### Computed maximum shift of a host atom and outward shift of the neighbours for a set of iron vacancies

For 16 iron vacancies, the maximum shift of a host atom and outward shift of the neighbours were determined by calculation. The method was MACE-MPA-0 and the code was MACE 0.3.16.

```
crystal     crystal structure                                       defect  max. shift of a host atom (Å)  mean outward shift of neighbours (Å)
LaFeSi                 P4/nmm                 Fe vacancy, cell of 23 atoms                           0.08                                   0.0
FeHgPt2                P4/mmm                 Fe vacancy, cell of 31 atoms                           0.06                                   0.0
FePS3                       –          Fe vacancy, sheet, cell of 29 atoms                           0.27                                   0.2
Fe3N                   P6_322                 Fe vacancy, cell of 23 atoms                           0.08                                   0.0
Sc2FeBiO6                  R3                 Fe vacancy, cell of 39 atoms                           0.37                                   0.3
AlFe3H                  Pm-3m                 Fe vacancy, cell of 39 atoms                           0.07                                  −0.1
FeSi                    P2_13                 Fe vacancy, cell of 31 atoms                           0.15                                   0.0
BiFeO3                    R3c                 Fe vacancy, cell of 29 atoms                           0.53                                   0.3
AlFe3                   Fm-3m  Fe vacancy (next to 8 Fe), cell of 31 atoms                           0.05                                   0.0
FeHO2                    Pnma                 Fe vacancy, cell of 31 atoms                           0.47                                   0.3
ZrFe2             cubic Laves                 Fe vacancy, cell of 23 atoms                           0.03                                   0.0
SrFe2P4O14                P-1   Fe vacancy (site 2 of 2), cell of 41 atoms                           0.37                                   0.1
Fe2S3                    R-3c                 Fe vacancy, cell of 29 atoms                           0.13                                   0.0
FeGe                    P2_13                 Fe vacancy, cell of 31 atoms                           0.11                                   0.0
La2AlFeO6                 R-3                 Fe vacancy, cell of 39 atoms                           0.46                                   0.1
Fe                        fcc                 Fe vacancy, cell of 26 atoms                           0.02                                   0.0
```

In broad terms, the outward shift of the neighbours tends to be larger where the maximum shift of a host atom is larger. Comparing the Fe vacancy in AlFe3H with the Fe vacancy in Fe illustrates a departure from the trend. With a maximum shift of a host atom of 0.07 Å against 0.02 Å, the Fe vacancy in AlFe3H might be expected to follow the pattern, yet its outward shift of the neighbours of −0.1 Å is smaller than the 0.0 Å found for the Fe vacancy in Fe.